Each row holds one of 6 films that contain tantalum. The columns give the work function and density of states near the Fermi level, calculated with optB88-vdW in SIESTA. A prior relaxation with PBE provided the structures for these calculations.

\begin{tabular}{lrrrr}
\hline
crystal & crystal structure & film & work function (eV) & DOS within 0.2 eV of the Fermi level (states/eV per atom) \\
\hline
TiTa3(110) & Fm-3m & 9.3 Å & 4.345 & 1.6 \\
Ti3Ta2Mo5(010) & – & 12 Å, Ta at the surface & 4.485 & 1.1 \\
Ta2Ni(101) & I4/mcm & 9.6 Å & 4.010 & 1.1 \\
LiZrTa(10-10) & P6\_3/mmc & 12.4 Å & 2.985 & 1.1 \\
TaIr3(111) & Cu3Au type & 9.1 Å & 4.941 & 0.8 \\
Ta2NbC3(10-10) & P-3m1 & 5.5 Å & 4.158 & 0.4 \\
\hline
\end{tabular}

The density of states near the Fermi level and the work function show no clear relation in this table.